Here are band gap and mean nearest-neighbour distance for 14 crystals of space group P-43m. The calculations used rSCAN and were carried out in VASP 6.6.1. The column of mean atomic mass comes from the chemical formula alone.

| crystal | mean atomic mass (u) | band gap (eV) | mean nearest-neighbour distance (Å) |
|---|---|---|---|
| LiBF4 | 15.6 | 9.76 | 1.49 |
| In4SbAs3 | 100.7 | 0.00 | 2.68 |
| AlIn3N4 | 53.4 | 0.88 | 2.01 |
| LiPF4 | 19.0 | 3.60 | 1.84 |
| Ta4Fe4BiSb3 | 126.8 | 1.03 | 2.56 |
| Al4SbAs3 | 56.8 | 1.06 | 2.50 |
| GaIn3P4 | 67.3 | 1.20 | 2.45 |
| AlB3N4 | 14.4 | 4.19 | 1.64 |
| In7Au4Pd | 141.5 | 0.00 | 2.81 |
| Be4TeSe3 | 50.1 | 2.45 | 2.28 |
| Ti4PdPt3Sn4 | 113.2 | 0.83 | 2.66 |
| LiGaF4 | 25.4 | 6.45 | 1.79 |
| InAu4Pd7 | 137.3 | 0.00 | 2.66 |
| Al4Sb3As | 68.5 | 1.09 | 2.57 |

The mean nearest-neighbour distances mostly run against the band gaps. A crystal with a larger band gap usually has a smaller mean nearest-neighbour distance. Compare Al4Sb3As with AlIn3N4. The band gap of Al4Sb3As, 1.09 eV, is larger than the 0.88 eV of AlIn3N4. The mean nearest-neighbour distance of Al4Sb3As, 2.57 Å, is larger than the 2.01 Å of AlIn3N4. This goes against the tendency. The 3 crystals that contain fluorine have a mean band gap of 6.60 eV. The others have a mean of 1.16 eV.